The table lists the distance to the site's neighbours and change in volume per atom of 10 point defects in crystals that contain nitrogen, calculated with PET-OMat-S in UPET.

| crystal | crystal structure | defect | mean distance to neighbours (Å) | change in volume (%) |
|---|---|---|---|---|
| Si3N4 | P31c | B-doped, cell of 28 atoms | 1.613 | −2.69 |
| B2PN | P-4m2 | 25% S | 1.934 | −0.44 |
| LuSc3N4 | R-3m | Zr-doped, cell of 32 atoms | 2.258 | 0.26 |
| In2AsN | R3m | 7.14% Cd, −2% biaxial strain in the (0001) plane | 2.399 | 0.31 |
| Al5GaP3N3 | Cm | C-doped, cell of 36 atoms | 1.984 | 0.35 |
| Ga6PN5 | Cm | 20% C | 1.982 | 1.10 |
| Si2GeN4 | Pm | 8.33% Sb | 1.989 | 2.53 |
| TaNO | C2/m | Na-doped, cell of 48 atoms | 2.559 | 3.50 |
| Zr3HfN4 | Imm2 | 25% Cl | 2.581 | 12.94 |
| Ta3Nb3CN5 | P4mm | 20% Se | 2.765 | 13.55 |

The change in volume per atom and the distance to the site's neighbours tend to increase together: crystals with a larger change in volume per atom mostly have a larger distance to the site's neighbours. The trend is broken by Ga6PN5 with 20% C and Zr-doped LuSc3N4. With 1.10 %, Ga6PN5 with 20% C has a larger change in volume per atom than Zr-doped LuSc3N4 with 0.26 %, but the distance to the site's neighbours of Ga6PN5 with 20% C (1.982 Å) is smaller than that of Zr-doped LuSc3N4 (2.258 Å).